## Data for crystals of space group Pmmn that contain copper: density, lattice parameter c, density of states near the Fermi level and lattice parameter b

For each of 7 crystals of space group Pmmn that contain copper, the table gives the density, lattice parameter c, density of states near the Fermi level and lattice parameter b as calculated with r2SCAN in the unnamed plane-wave code.

| crystal | density (g/cm³) | c (Å) | DOS within 0.2 eV of the Fermi level (states/eV per atom) | b (Å) |
|---|---|---|---|---|
| AlCu | 5.7 | 5.1302 | 0.222 | 3.613 |
| Cu3Sn | 9.2 | 4.7881 | 0.257 | 5.477 |
| Cu3Sb | 8.9 | 5.0459 | 0.261 | 5.444 |
| VCu3 | 8.4 | 4.2334 | 0.497 | 5.400 |
| CuPt | 15.8 | 5.3020 | 0.756 | 3.791 |
| CuIr | 16.1 | 5.2110 | 0.985 | 3.760 |
| CuRh | 10.8 | 5.2200 | 1.250 | 3.684 |

CuRh has the highest density of states near the Fermi level in the table, 1.250 states/eV per atom. The lowest is that of AlCu, 0.222 states/eV per atom. The table shows a broad positive relation between density and density of states near the Fermi level: a higher density usually accompanies a higher density of states near the Fermi level. A deviation: Cu3Sn has density 9.2 g/cm³ and density of states near the Fermi level 0.257 states/eV per atom, while VCu3 has density 8.4 g/cm³ and density of states near the Fermi level 0.497 states/eV per atom. Although the density of Cu3Sn is higher, its density of states near the Fermi level is lower.